Electronic permittivity, bulk modulus, maximum zone-centre phonon frequency without LO shift and static permittivity for a set of crystals of space group Cm that contain oxygen

Listed here are the electronic permittivity, bulk modulus, maximum zone-centre phonon frequency without LO shift and static permittivity of 8 crystals of space group Cm that contain oxygen, as obtained from PBEsol calculations run in VASP.

| crystal | electronic relative permittivity | bulk modulus (GPa) | max. phonon at Γ, no LO shift (cm⁻¹) | static relative permittivity |
|---|---|---|---|---|
| KPH2SeO3 | 3.009 | 23.6 | 2295.59 | 7 |
| RbPTeH2O3 | 3.290 | 19.7 | 2356.00 | 7 |
| CsPTeH2O3 | 3.314 | 18.6 | 2421.51 | 6 |
| LuGaO3 | 3.316 | 40.8 | 785.35 | 8 |
| KPTeH2O3 | 3.347 | 19.7 | 2275.94 | 7 |
| Rb2IBrO6 | 3.491 | 23.3 | 782.68 | 8 |
| NaPTeH2O3 | 3.492 | 21.5 | 2392.48 | 8 |
| K2IBrO6 | 3.639 | 24.2 | 783.36 | 9 |

If one sorts the crystals by static permittivity, the bulk modulus mostly increases along with it: a higher static permittivity tends to come with a higher bulk modulus. One exception is NaPTeH2O3. Its static permittivity is higher than that of KPH2SeO3 (8 against 7), and still its bulk modulus, at 21.5 GPa, is lower than that of KPH2SeO3, at 23.6 GPa.

Of the crystals in the table, LuGaO3 has the highest bulk modulus (40.8 GPa) and CsPTeH2O3 the lowest (18.6 GPa). The 5 crystals that contain phosphorus have a mean bulk modulus of 20.6 GPa. For the others, the mean is 29.4 GPa.